The data set covers 11 crystals of space group P4/mmm that contain nickel. For each crystal it gives Young's modulus, density and Debye temperature, calculated with SevenNet-l3i5 using SevenNet 0.13.0.

```
crystal,Young's modulus (GPa),density (g/cm³),elastic Debye temperature (K)
Al5Ni,77.52,3.627,381
Al2NiRu,114.75,6.791,352
Ni5SiAs,154.02,7.828,394
Al2Ni9Ge,198.14,8.029,453
Ni5GeAs,141.58,8.521,359
NiMo,160.65,9.752,346
HfNbNi2,79.28,10.425,222
Fe2Ni5Pt,183.35,10.595,374
FeNiIr2,258.25,16.316,349
NiIr,268.34,16.422,355
CoNiPt6,212.96,18.250,284
```

Where the density is higher, the Young's modulus is usually higher too. HfNbNi2 and Ni5SiAs run against this tendency. The density of HfNbNi2 is higher, at 10.425 g/cm³ against 7.828 g/cm³. Yet its Young's modulus is lower, at 79.28 GPa against 154.02 GPa. The mean density is 6.149 g/cm³ for the 3 crystals that contain aluminium. For the remaining crystals it is 12.264 g/cm³.